## Computed effective hole mass, effective electron mass and band gap for a set of crystals that contain zinc

All entries in the table below, the effective hole mass, effective electron mass and band gap of 6 crystals that contain zinc, are results of calculations with PBE performed in GPAW 26.7.0. These calculations start from structures previously relaxed with PBEsol.

| crystal | structure | hole mass (mₑ) | electron mass (mₑ) | band gap (eV) |
|---|---|---|---|---|
| Zn5HgTe4Se2 | P3m1 | 0.169 | 0.06 | 0.421 |
| Zn2CdTeS2 | P3m1 | 0.227 | 0.11 | 0.359 |
| Zn4SeS3 | P3m1 | 0.385 | 0.16 | 1.669 |
| ZnBeS2 | P-4m2 | 0.436 | 0.38 | 3.197 |
| Zn2SnS3 | P3m1 | 0.531 | 0.65 | 0.449 |
| Zn2Al3InO8 | R-3m | 1.795 | 0.31 | 2.836 |

The effective hole mass and the band gap broadly go together: where the effective hole mass is larger, the band gap is usually larger as well. One exception is Zn2CdTeS2: its effective hole mass of 0.227 mₑ is larger than that of Zn5HgTe4Se2 (0.169 mₑ), but its band gap, 0.359 eV, is smaller than the 0.421 eV of Zn5HgTe4Se2. Of the crystals in the table, ZnBeS2 has the largest band gap, at 3.197 eV, and Zn2CdTeS2 the smallest, at 0.359 eV.